# Computed defect formation energy, maximum gap near the Fermi level and maximum shift of a host atom of point defects in crystals that contain potassium

Calculations with r2SCAN in GPAW gave the defect formation energy, maximum gap near the Fermi level and maximum shift of a host atom of 6 point defects in crystals that contain potassium, which are listed in the table.

```
crystal  crystal structure                              defect  defect formation energy (eV)  max. gap near the Fermi level (eV)  max. shift of a host atom (Å)
KLi2PS4              I-42m  Li-on-P antisite, cell of 32 atoms                         2.981                                2.26                            0.9
K2Te          antifluorite         K vacancy, cell of 23 atoms                         3.032                                2.56                            0.1
KH               rock salt    K interstitial, cell of 33 atoms                         3.491                                3.85                            0.6
KMgF3     cubic perovskite         K vacancy, cell of 39 atoms                         7.405                                8.34                            0.1
K4ZnP2                R-3m        Zn vacancy, cell of 27 atoms                         2.072                                0.98                            1.7
KInTe2              I4/mcm  K-on-In antisite, cell of 32 atoms                         1.504                                1.36                            0.5
```

The maximum gap near the Fermi level ranged from 0.98 eV for the Zn vacancy in K4ZnP2 to 8.34 eV for the K vacancy in KMgF3. A larger maximum gap near the Fermi level tended to go with a higher defect formation energy in this table. The K-on-In antisite in KInTe2 and the Zn vacancy in K4ZnP2 did not fit this. The maximum gap near the Fermi level of the K-on-In antisite in KInTe2 was larger (1.36 eV against 0.98 eV), but its defect formation energy, 1.504 eV, was lower than the 2.072 eV of the Zn vacancy in K4ZnP2. Only neutral defects were considered, and each energy assumes that atoms were exchanged with the pure elements.